Volume per atom, maximum atomic spin moment and density for a set of crystals of space group I4_1/amd

For 12 crystals of space group I4_1/amd I computed volume per atom, maximum atomic spin moment and density at the PBE level in the unnamed code. The table gives the values. I derived the mean atomic mass from each formula. It is not a calculated result.

\begin{tabular}{lrrrr}
\hline
crystal & mean atomic mass (u) & volume per atom (Å³) & max. spin moment of an atom (μB) & density (g/cm³) \\
\hline
CaFe2Te4 & 95 & 28.31 & 1.9 & 5.5 \\
CsNdO2 & 77 & 21.32 & 2.9 & 6.0 \\
CaFe2Se4 & 67 & 22.03 & 1.5 & 5.0 \\
NdCuO2 & 60 & 14.86 & 2.8 & 6.7 \\
NaNdO2 & 50 & 15.48 & 2.9 & 5.3 \\
ErVO4 & 47 & 13.48 & 2.9 & 5.8 \\
GdVO4 & 45 & 14.06 & 6.8 & 5.4 \\
CaFe2S4 & 40 & 18.50 & 1.3 & 3.6 \\
CaMnO2 & 32 & 12.43 & 4.2 & 4.2 \\
AlNi2O4 & 30 & 9.74 & 1.2 & 5.1 \\
Mn2AlO4 & 29 & 10.61 & 3.6 & 4.5 \\
Cr2AlO4 & 28 & 10.21 & 2.7 & 4.5 \\
\hline
\end{tabular}

Sorting by mean atomic mass shows a tendency: the crystals with a higher mean atomic mass mostly have a higher density. CaFe2Te4 and NdCuO2 are an exception. CaFe2Te4 has the higher mean atomic mass (95 u against 60 u). Yet its density is lower, at 5.5 g/cm³ against 6.7 g/cm³.

CaFe2Te4 has the heavier atoms but is less dense than NdCuO2. The reason is the volume: each atom of CaFe2Te4 takes up 28.31 Å³, against 14.86 Å³ in NdCuO2, and density is mean atomic mass divided by volume per atom. The mean density is 6.0 g/cm³ for the 3 crystals that contain neodymium and 4.8 g/cm³ for those that do not. The series CaFe2S4 3.6 g/cm³, CaFe2Se4 5.0 g/cm³, CaFe2Te4 5.5 g/cm³ shows the density rising at each step down the group.

Volumes from PBE usually come out slightly larger than measured, which makes the densities slightly too low.